### Table of work function and density of states near the Fermi level for films that contain tungsten

All values in the table come from PBE calculations in VASP, and they cover the work function and density of states near the Fermi level of 9 films that contain tungsten. Relaxation of the structures was done earlier, with PBEsol.

```json
[
  {"crystal": "TiWGe(10-10)", "crystal structure": "P-62m", "film": "12.1 Å", "work function (eV)": 4.284, "DOS within 0.2 eV of the Fermi level (states/eV per atom)": 0.776},
  {"crystal": "WSi2(110)", "crystal structure": "I4/mmm", "film": "11.3 Å", "work function (eV)": 4.294, "DOS within 0.2 eV of the Fermi level (states/eV per atom)": 0.476},
  {"crystal": "W2Si3Ge(010)", "crystal structure": "Cmmm", "film": "11.9 Å", "work function (eV)": 4.405, "DOS within 0.2 eV of the Fermi level (states/eV per atom)": 0.460},
  {"crystal": "WSiGe(110)", "crystal structure": "I4mm", "film": "6.9 Å", "work function (eV)": 4.326, "DOS within 0.2 eV of the Fermi level (states/eV per atom)": 0.667},
  {"crystal": "TaW(010)", "crystal structure": "Cmmm", "film": "13.7 Å", "work function (eV)": 4.777, "DOS within 0.2 eV of the Fermi level (states/eV per atom)": 0.819},
  {"crystal": "TiW2CN2(11-20)", "crystal structure": "P-6m2", "film": "8.6 Å", "work function (eV)": 4.410, "DOS within 0.2 eV of the Fermi level (states/eV per atom)": 0.525},
  {"crystal": "HfWO4(010)", "crystal structure": "Pmmm", "film": "3.4 Å", "work function (eV)": 4.607, "DOS within 0.2 eV of the Fermi level (states/eV per atom)": 0.488},
  {"crystal": "TaWN2(100)", "crystal structure": "Pmn2_1", "film": "9.2 Å", "work function (eV)": 3.794, "DOS within 0.2 eV of the Fermi level (states/eV per atom)": 0.399},
  {"crystal": "WMoSi4(010)", "crystal structure": "Cmmm", "film": "11.7 Å", "work function (eV)": 4.468, "DOS within 0.2 eV of the Fermi level (states/eV per atom)": 0.390}
]
```

Between the density of states near the Fermi level and the work function there is no clear connection in these results. The highest density of states near the Fermi level belongs to TaW(010) (0.819 states/eV per atom), while WMoSi4(010) has the lowest (0.390 states/eV per atom).